## How crystals of space group Cmmm compare in volume per atom and minimum optical phonon frequency

The table below lists the volume per atom and minimum optical phonon frequency of 14 crystals of space group Cmmm, all calculated with PBEsol in the unnamed code.

```
crystal,volume per atom (Å³),min. optical phonon at Γ (cm⁻¹)
RbKAl2Cl8,25.9,-58
TaNb3S8,19.8,49
Al3Au5,16.2,-39
BaZn3O4,15.3,-85
CuBiF4,15.2,-83
TaCo2Mo,13.1,65
LiNb2O5,12.0,-205
Hf2TiC3,11.5,140
Zr3MoN4,11.3,-42
ZrHf2NbN4,11.3,109
AlMo2B2,10.9,214
RhIrO4,10.4,158
Mo5B6,9.7,117
V4C3O,8.8,181
```

Crystals with a larger volume per atom tend to have a lower minimum optical phonon frequency, though not in every case. TaNb3S8 and LiNb2O5 go against this trend. TaNb3S8 has the larger volume per atom (19.8 Å³ against 12.0 Å³), yet its minimum optical phonon frequency is higher, at 49 cm⁻¹ against -205 cm⁻¹. Although the volume per atom of Hf2TiC3 (11.5 Å³) is close to that of Zr3MoN4 (11.3 Å³), the two differ clearly in minimum optical phonon frequency: 140 cm⁻¹ for Hf2TiC3, -42 cm⁻¹ for Zr3MoN4. Some entries in this phonon table carry a minus sign. These are imaginary frequencies, written as negative values, and they tell us that the structure is not stable in this form.